Films with (0001) faces: work function, mean nearest-neighbour distance and density of states near the Fermi level

The table lists the work function, mean nearest-neighbour distance and density of states near the Fermi level of 12 films with (0001) faces, all calculated with PBE in VASP.

| crystal | crystal structure | film | work function (eV) | mean nearest-neighbour distance (Å) | DOS within 0.2 eV of the Fermi level (states/eV per atom) |
|---|---|---|---|---|---|
| La(0001) | – | 9 Å, La at the surface | 3.1 | 3.645 | 2.10 |
| Lu(0001) | – | 11 Å, Lu at the surface | 3.4 | 3.369 | 2.33 |
| Mg3Cd(0001) | – | 10 Å, Cd at the surface | 3.9 | 3.138 | 0.47 |
| LuHf(0001) | – | 11 Å, Hf at the surface | 4.0 | 3.134 | 2.10 |
| Sc3Cd(0001) | P6_3/mmc | 10.4 Å | 3.7 | 3.133 | 1.85 |
| In3Ag3Au2(0001) | – | 10 Å, In at the surface | 4.1 | 2.926 | 0.31 |
| Ag(0001) | hcp | 9.6 Å | 4.4 | 2.916 | 0.31 |
| HfPd3(0001) | P6_3/mmc | 7.0 Å | 4.9 | 2.753 | 0.37 |
| Ru(0001) | hcp | 10.7 Å | 4.9 | 2.612 | 1.21 |
| Tc(0001) | – | 9 Å, Tc at the surface | 4.7 | 2.587 | 0.73 |
| FeRu(0001) | – | 9 Å, Fe at the surface | 4.4 | 2.576 | 1.48 |
| Cu(0001) | hcp | 14.9 Å | 4.8 | 2.559 | 0.35 |

The mean nearest-neighbour distance and the work function broadly run against each other: crystals whose mean nearest-neighbour distance is larger mostly have a smaller work function. The tendency fails for HfPd3(0001) relative to FeRu(0001): the mean nearest-neighbour distance is larger for HfPd3(0001) (2.753 Å, as against 2.576 Å), whereas the work function is larger (4.9 eV, as against 4.4 eV).